Point defects in crystals that contain palladium: change in volume per atom, distance to the site's neighbours and density of states near the Fermi level

We compute the change in volume per atom, distance to the site's neighbours and density of states near the Fermi level of 6 point defects in crystals that contain palladium with PBEsol, using VASP 6.6.1, and collect the results in the table.

| crystal | crystal structure | defect | change in volume (%) | mean distance to neighbours (Å) | DOS within 0.4 eV of the Fermi level (states/eV per atom) |
|---|---|---|---|---|---|
| In2Cu3Pd3 | Pmm2 | 8.33% Au | 1.309 | 2.737 | 0.3 |
| Pd6Si2Ge | P-62m | As-doped, cell of 27 atoms | 0.881 | 2.646 | 0.2 |
| TiPdSi2 | P4/mmm | 25% Ga | 0.758 | 2.718 | 0.5 |
| PdPb2 | I4/mcm | 25% Pt | 0.231 | 2.950 | 0.5 |
| SrPd2As2 | I4/mmm | Ge-doped, cell of 25 atoms | 0.078 | 2.496 | 0.4 |
| BaPd5 | P6/mmm | K-doped, cell of 36 atoms | -0.527 | 3.364 | 0.9 |

- The change in volume per atom ranges from -0.527 % for K-doped BaPd5 to 1.309 % for In2Cu3Pd3 with 8.33% Au.
- Where the density of states near the Fermi level is higher, the change in volume per atom is usually smaller.
- TiPdSi2 with 25% Ga and Ge-doped SrPd2As2 run against this tendency: TiPdSi2 with 25% Ga has the higher density of states near the Fermi level of the two (0.5 states/eV per atom against 0.4 states/eV per atom), yet its change in volume per atom, 0.758 %, is larger than that of Ge-doped SrPd2As2, 0.078 %.